Computed outward shift of the neighbours, defect formation energy and maximum shift of a host atom across germanium vacancies

None of the values below were measured. The outward shift of the neighbours, defect formation energy and maximum shift of a host atom of these 17 germanium vacancies were calculated with PBE in VASP 6.6.1.

| crystal | crystal structure | defect | mean outward shift of neighbours (Å) | defect formation energy (eV) | max. shift of a host atom (Å) |
|---|---|---|---|---|---|
| Si3Ge5Sn2 | R3m | Ge vacancy (site 5 of 5), cell of 29 atoms | -0.536 | 1.22 | 2.28 |
| Si3Ge3Sn | Imm2 | Ge vacancy (site 3 of 6), cell of 27 atoms | -0.170 | 2.73 | 1.14 |
| Ge3Sn3N8 | R3 | Ge vacancy, cell of 27 atoms | 0.274 | 6.92 | 0.61 |
| Si5Ge2 | R-3m | Ge vacancy (next to 1 Ge and 3 Si), cell of 41 atoms | -0.350 | 3.27 | 0.56 |
| Ge3SnSe3S | R3m | Ge vacancy (next to 3 S and 3 Se), cell of 31 atoms | 0.044 | 0.54 | 0.46 |
| Li2GeTeO6 | R3 | Ge vacancy, cell of 39 atoms | 0.139 | 10.52 | 0.42 |
| Si3Ge4Sn | R3m | Ge vacancy (site 4 of 4), cell of 31 atoms | -0.341 | 1.00 | 0.41 |
| ZnGeAsN | P3m1 | Ge vacancy, cell of 35 atoms | 0.259 | 2.73 | 0.37 |
| Si5Ge3 | R3m | Ge vacancy (site 2 of 3), cell of 31 atoms | -0.108 | 3.01 | 0.35 |
| SiGe2Sn | P3m1 | Ge vacancy (site 2 of 4), cell of 31 atoms | -0.252 | 2.20 | 0.30 |
| SiGeSn | P3m1 | Ge vacancy (next to 1 Ge and 3 Sn), cell of 23 atoms | -0.242 | 1.47 | 0.30 |
| Ge | P6_3/mmc | Ge vacancy (site 2 of 2), cell of 31 atoms | -0.268 | 2.16 | 0.28 |
| TiReGe | P-62m | Ge vacancy (6-fold site), cell of 26 atoms | -0.177 | 2.82 | 0.23 |
| Si3Ge3N8 | R3 | Ge vacancy, cell of 27 atoms | 0.022 | 7.85 | 0.15 |
| SiGe3O8 | Immm | Ge vacancy (site 1 of 2), cell of 35 atoms | 0.079 | 10.53 | 0.14 |
| Co4Si3Ge | R3 | Ge vacancy, cell of 31 atoms | -0.051 | 1.70 | 0.12 |
| Ti2SiGe | Pmmm | Ge vacancy, cell of 31 atoms | -0.042 | 2.03 | 0.09 |

Set side by side, the outward shifts of the neighbours and maximum shifts of a host atom in the table do not follow each other in any obvious way. All defects here are neutral, and their energies refer to atoms exchanged with the pure elements.